Calculated density and mean nearest-neighbour distance of crystals that contain copper

The table lists the density and mean nearest-neighbour distance of 10 crystals that contain copper, calculated with PBEsol in SIESTA. The calculations do not provide the mean atomic mass. It is obtained from the formula of each crystal.

```
crystal      structure  density (g/cm³)  mean atomic mass (u)  mean nearest-neighbour distance (Å)
KCu3S2            C2/m             4.73                 48.98                               2.4181
YCuSO              R3m             5.26                 50.13                               2.2163
MgCu4Sn          F-43m             7.78                 66.20                               2.5994
Co2CuRu           C2/m            10.24                 70.62                               2.5147
InNiCu            P3m1             9.42                 79.02                               2.5234
In2CuAgSe4       I-42m             5.66                 89.62                               2.4956
InNiCuSb            Pm             8.77                 89.70                               2.5800
CoCuSn2          P-3m1             8.53                 89.97                               2.5505
GaCuTe2           R-3m             7.18                 97.12                               2.7878
In12CuAg2Au       Pmm2             8.02                115.88                               2.7771
```

GaCuTe2 shows the largest mean nearest-neighbour distance, 2.7878 Å. At the other end, YCuSO has the smallest mean nearest-neighbour distance, 2.2163 Å. There is a tendency for the mean atomic mass to be higher where the mean nearest-neighbour distance is larger. A departure from this pattern appears for MgCu4Sn and In2CuAgSe4. The mean nearest-neighbour distance is larger for MgCu4Sn (2.5994 Å) than for In2CuAgSe4 (2.4956 Å), yet the mean atomic mass is lower for MgCu4Sn (66.20 u) than for In2CuAgSe4 (89.62 u).